## Calculated mean nearest-neighbour distance, energy above the bulk and minimum direct gap of sheets that contain oxygen

For each of 10 sheets that contain oxygen, the table gives mean nearest-neighbour distance, energy above the bulk and minimum direct gap. The values come from calculations with PBE+D3(BJ), carried out in the unnamed plane-wave code.

| crystal | form | mean nearest-neighbour distance (Å) | energy above the bulk (J/m²) | minimum direct gap (eV) |
|---|---|---|---|---|
| ZnSn3O4 | 3 layers | 2.097 | 0.5 | 1.7 |
| LaYI2O2 | single layer | 2.647 | 0.3 | 3.7 |
| LuBiS2O | single layer | 2.446 | 0.7 | 0.8 |
| PbO | single layer | 2.248 | 0.4 | 2.9 |
| MgSn3O4 | single layer | 2.106 | 0.7 | 0.4 |
| ZnSn2O3 | single layer | 2.102 | 0.3 | 2.4 |
| MgSn5O6 | single layer | 2.135 | 0.5 | 2.7 |
| SnO | 3 layers | 2.243 | 0.6 | 2.0 |
| As2O3 | 2 layers | 1.812 | 0.3 | 4.2 |
| NiO2 | single layer | 1.878 | 0.3 | 1.5 |

The table shows a tendency for the minimum direct gap to be smaller in crystals whose energy above the bulk is higher. The tendency does not hold in every case. Compare MgSn5O6 and NiO2: the former has the higher energy above the bulk (0.5 J/m² against 0.3 J/m²), but its minimum direct gap is larger (2.7 eV against 1.5 eV).

PbO and ZnSn2O3 also depart from the tendency. PbO has the higher energy above the bulk (0.4 J/m² vs. 0.3 J/m²) but the larger minimum direct gap (2.9 eV vs. 2.4 eV). MgSn3O4 has the smallest minimum direct gap in the table, at 0.4 eV. The largest minimum direct gap, 4.2 eV, is found for As2O3.